Below are 11 crystals that contain arsenic. Their density, density of states near the Fermi level and volume per atom were computed at the PBE level with VASP 6.6.1. One column is not a calculated result. The mean atomic mass follows from the formula of each crystal.

```
crystal	structure	mean atomic mass (u)	density (g/cm³)	DOS within 0.2 eV of the Fermi level (states/eV per atom)	volume per atom (Å³)
NaFeAs	P4/nmm	51	4.678	0.652	18.2
Fe3Rh3AsP2	Pm	68	8.669	0.689	13.0
Fe6SnAs	P-6m2	66	8.272	0.604	13.3
Cs2HfAsP	Immm	110	4.454	1.089	41.0
Pt2As	P4/nmm	155	14.951	0.516	17.2
HfTi3As3C	R3m	70	7.203	0.548	16.1
ErAs	rock salt	121	8.116	3.583	24.8
GdCuAs2	P4/nmm	93	7.978	0.264	19.3
CdAs	zinc blende	94	5.378	0.867	28.9
BaRu2As2	I4/mmm	98	7.487	0.364	21.7
In4As3N	R3m	87	5.565	0.110	26.0
```

The density of states near the Fermi level ranges from 0.110 states/eV per atom for In4As3N to 3.583 states/eV per atom for ErAs. So ErAs has the highest value, and In4As3N has the lowest. Does the volume per atom follow the density of states near the Fermi level? For these crystals, no clear pattern emerges. These results do not show which crystals can actually be made. Some of the crystals are known only from calculations.